The following table gives transverse speed of sound, Poisson's ratio, elastic constant C44 and bulk modulus for 13 crystals of four elements. These are calculated values, obtained with SevenNet at the SevenNet-0 level.

```
crystal       structure  transverse speed of sound (km/s)  Poisson's ratio  C44 (GPa)  bulk modulus (GPa)
AlGaBAs3           P3m1                               2.7             0.30      29.55               71.86
Al2Ga5Sb4As3        R3m                               2.0             0.32      17.42               46.90
Sr2ZrSnO6          P4mm                               3.2             0.32      27.43              138.78
Ca2NbSnO6        P4/mmm                               3.5             0.32      37.83              147.45
Sc2GaInO6            R3                               3.6             0.33      64.35              168.85
TiTaCN            P-6m2                               3.2             0.33      47.39              248.75
ScAlCu2O4          P312                               3.4             0.33      26.57              137.53
In5SbAs2P2          R3m                               1.8             0.33      13.44               41.92
Cs2Sn2BrCl5      I4/mmm                               1.4             0.35       3.41               20.52
Ca2WTeO8            I-4                               2.0             0.36      18.00               68.98
TaAlCoNi           P4mm                               2.2             0.37      69.94              181.48
ZrMnAlCo          F-43m                               2.1             0.40      50.88              133.99
Mg2CuAgAs2        P-4m2                               1.4             0.43       5.03               76.41
```

Crystals whose elastic constant C44 is higher mostly show a higher bulk modulus as well. This does not hold for every pair. AlGaBAs3 has the higher elastic constant C44 (29.55 GPa against 26.57 GPa for ScAlCu2O4), yet its bulk modulus is lower: 71.86 GPa against 137.53 GPa. For bulk modulus, the extremes are TiTaCN at 248.75 GPa and Cs2Sn2BrCl5 at 20.52 GPa, the former being the highest and the latter the lowest in the table. Splitting the table, the 4 crystals that contain arsenic give a mean bulk modulus of 59.27 GPa and the others 138.48 GPa.